## A table of shear modulus, density, elastic constant C11 and mean nearest-neighbour distance for crystals that contain palladium

I calculated the shear modulus, density, elastic constant C11 and mean nearest-neighbour distance of 15 crystals that contain palladium with r2SCAN, using VASP, and the values are collected below.

| crystal | shear modulus (GPa) | density (g/cm³) | C11 (GPa) | mean nearest-neighbour distance (Å) |
|---|---|---|---|---|
| Al2Pd (antifluorite) | 38.46 | 5.19 | 164.7 | 2.55 |
| PdAs2 (Pa-3) | 64.94 | 7.77 | 254.9 | 2.45 |
| NiPd2Sn (P4/mmm) | 68.74 | 10.80 | 238.7 | 2.77 |
| MnPd2Sn (Heusler) | 33.81 | 9.81 | 155.7 | 2.77 |
| TiPd3 (Cu3Au type) | 92.71 | 10.30 | 285.5 | 2.76 |
| ScPd3 (Cu3Au type) | 65.87 | 9.59 | 216.7 | 2.81 |
| AlPd3 (Cu3Au type) | 57.10 | 9.88 | 222.4 | 2.74 |
| CuPd (CsCl type) | 51.34 | 10.63 | 198.7 | 2.58 |
| Co3PdSi4 (R3) | 94.07 | 7.21 | 352.6 | 2.33 |
| PdSe (rock salt) | 29.95 | 8.49 | 231.2 | 2.63 |
| In2Pd (antifluorite) | 27.03 | 8.50 | 123.0 | 2.77 |
| YPd3 (Cu3Au type) | 59.36 | 9.84 | 197.4 | 2.90 |
| PdPt (P4/mmm) | 58.84 | 16.57 | 337.5 | 2.77 |
| Ti3Pd5 (P4/mmm) | 47.80 | 9.10 | 210.1 | 2.66 |
| InPd (CsCl type) | 33.62 | 10.48 | 153.8 | 2.83 |

Crystals with a higher elastic constant C11 mostly have a higher shear modulus as well. One exception is PdSe: its elastic constant C11 is higher than that of YPd3 (231.2 GPa against 197.4 GPa), yet its shear modulus is lower (29.95 GPa against 59.36 GPa).